### Net spin moment per atom outside the frozen 4f shells and band gap on the k-point mesh for a set of crystals that contain samarium

The table lists the net spin moment per atom outside the frozen 4f shells and band gap on the k-point mesh of 11 crystals that contain samarium, as calculated with r2SCAN in VASP. Before the present calculations, all structures had been relaxed using PBE+U. Gaps under 0.1 eV are given as zero. The mean atomic mass is not a result of the calculations but follows from the chemical formula.

```
crystal      structure  net moment per atom, without frozen 4f (μB)  gap on the k-point mesh (eV)  mean atomic mass (u)
Sm2TiMnO6       P2_1/c                                        0.000                           1.6                  50.0
La3SmCr4O12         Pm                                        0.000                           2.3                  48.4
SmV2BiO8         I-4m2                                        0.000                           3.1                  49.1
Sm2CoO4           Cmce                                        0.000                           1.3                  60.5
SmFeB3O7          Cmme                                        0.000                           1.0                  29.2
BaSmMn4O7           P1                                        0.075                           0.0                  47.6
Sm4Co2NiO10     I4/mmm                                        0.118                           0.0                  55.2
BaSmNi2O5       P4/mmm                                        0.133                           0.0                  53.9
SrSm3Ni2O8        Amm2                                        0.214                           0.6                  56.0
SrSmNi2O5         Pmma                                        0.332                           0.0                  48.4
SmMn4Cu3O12       Im-3                                        0.800                           0.0                  37.6
```

The 4 crystals that contain nickel have a mean band gap on the k-point mesh of 0.1 eV, against 1.3 eV for the remaining ones. A general tendency is observed for the band gap on the k-point mesh to fall as the net spin moment per atom outside the frozen 4f shells rises. An exception is formed by SrSm3Ni2O8 and BaSmMn4O7: SrSm3Ni2O8 has the larger net spin moment per atom outside the frozen 4f shells (0.214 μB against 0.075 μB), yet its band gap on the k-point mesh is larger (0.6 eV against 0.0 eV).